### Crystals of space group P-4m2 and their calculated density and Debye temperature

Calculations with SevenNet-0 in SevenNet 0.13.0 yielded the density and Debye temperature of 7 crystals of space group P-4m2, which are listed below.

| crystal | density (g/cm³) | elastic Debye temperature (K) |
|---|---|---|
| CuBiTe2 | 6.365 | 87.2 |
| LaCeCd3Pb3 | 9.136 | 147.9 |
| ZnGeAs2 | 5.073 | 220.8 |
| In2AsP | 5.021 | 230.7 |
| Zn2SeS | 4.587 | 281.8 |
| MgCdO2 | 4.814 | 343.2 |
| Al2AsP | 3.002 | 410.6 |

The density ranges from 3.002 g/cm³ for Al2AsP to 9.136 g/cm³ for LaCeCd3Pb3. Crystals with a higher Debye temperature tend to have a lower density. Not all crystals follow this pattern. The Debye temperature is higher for LaCeCd3Pb3 (147.9 K) than for CuBiTe2 (87.2 K), whereas the density of LaCeCd3Pb3 (9.136 g/cm³) is higher than that of CuBiTe2 (6.365 g/cm³). Averaged over the 3 crystals that contain arsenic, the density is 4.365 g/cm³, and over the others 6.226 g/cm³.